## The density of states near the Fermi level and defect formation energy of point defects in crystals that contain scandium

For 16 point defects in crystals that contain scandium, the density of states near the Fermi level and defect formation energy were computed with PBEsol in VASP, and the results appear in the table.

| crystal | crystal structure | defect | DOS within 0.4 eV of the Fermi level (states/eV per atom) | defect formation energy (eV) |
|---|---|---|---|---|
| LaScSb | I4/mmm | Sb-on-Sc antisite, cell of 30 atoms | 1.168 | −0.311 |
| ScHfFe4 | F-43m | Sc-on-Fe antisite, cell of 24 atoms | 0.873 | 1.626 |
| ScZn | CsCl type | Zn-on-Sc antisite, cell of 32 atoms | 0.826 | 1.492 |
| ScTaInC | P-6m2 | Sc vacancy, cell of 31 atoms | 0.438 | 4.543 |
| YSc2N3 | P-3m1 | Sc vacancy, cell of 23 atoms | 0.356 | 9.912 |
| ScAl3 | Cu3Au type | Sc vacancy, cell of 31 atoms | 0.350 | 2.553 |
| ScAlInAs3 | P3m1 | In interstitial, cell of 25 atoms | 0.312 | 1.332 |
| Sc2BC2 | I4/mmm | N interstitial, −0.75% biaxial strain in the (001) plane, cell of 26 atoms | 0.266 | 0.160 |
| ScBC | P6_3/mmc | C interstitial, cell of 25 atoms | 0.189 | 5.783 |
| ScAs | rock salt | Cu interstitial, cell of 33 atoms | 0.183 | 0.780 |
| ScN | rock salt | Sc vacancy, cell of 53 atoms | 0.180 | 9.641 |
| Sc2TiAgN4 | P-6m2 | Ti-on-Ag antisite, cell of 32 atoms | 0.166 | −7.080 |
| ScSbTe2Se | R3m | Sb-on-Te antisite (next to 3 Sb), −1% biaxial strain in the (0001) plane, cell of 35 atoms | 0.115 | 0.135 |
| Sc3TiN4 | Pm-3m | Sc vacancy, cell of 31 atoms | 0.106 | 6.896 |
| Y2Sc3N5 | R-3m | N interstitial, cell of 41 atoms | 0.099 | 2.607 |
| Sc3ZrN4 | Pm-3m | Sc vacancy, cell of 31 atoms | 0.088 | 6.307 |

The densities of states near the Fermi level did not follow the defect formation energies in any evident way. At one end of the range was the Sb-on-Sc antisite in LaScSb, with a density of states near the Fermi level of 1.168 states/eV per atom. At the other was the Sc vacancy in Sc3ZrN4, with 0.088 states/eV per atom. For the 6 crystals that contain nitrogen, the average density of states near the Fermi level was 0.166 states/eV per atom. The remaining crystals averaged 0.472 states/eV per atom. Here the defects were neutral. Atoms added or removed were exchanged with the pure elements, and the energies reflect that.